The minimum direct gaps of crystals that contain tantalum, calculated

Calculated values of minimum direct gaps follow for 14 crystals that contain tantalum. Method: PBE. Program: CP2K 2026.2. Crystal structures were relaxed with PBEsol before these calculations. The column of mean atomic mass needs no calculation, only the formula.

| crystal | mean atomic mass (u) | minimum direct gap (eV) |
|---|---|---|
| Li2TaNbO6 (P4/mmm) | 38.37 | 2.08 |
| TaNb2VO10 (Amm2) | 41.26 | 1.89 |
| LaTaSi2O8 (I-4m2) | 42.00 | 3.22 |
| TaBO4 (I4_1/amd) | 42.63 | 3.63 |
| TaVO5 (I4mm) | 44.56 | 0.19 |
| K2TaNbO6 (R3m) | 44.80 | 2.00 |
| LiTaO3 (Pnma) | 47.18 | 2.66 |
| MgZrTa2O8 (P2) | 50.45 | 3.89 |
| TaNb2BiO10 (P-4) | 52.55 | 1.05 |
| Li2Ta3NbAg2O12 (R3) | 52.87 | 2.11 |
| LaY5Ta2O14 (C2/m) | 53.15 | 3.65 |
| LaTaO4 (P-4m2) | 63.98 | 2.58 |
| TaSn2BiO6 (Fm-3m) | 72.33 | 0.65 |
| TaPb2BiO6 (Pmm2) | 90.03 | 1.62 |

The smallest minimum direct gap is that of TaVO5, 0.19 eV. The largest is that of MgZrTa2O8, 3.89 eV. There is no clear relation between the minimum direct gap and the mean atomic mass in this table. Among the crystals, the 3 that contain bismuth average 1.11 eV in minimum direct gap. The others average 2.54 eV.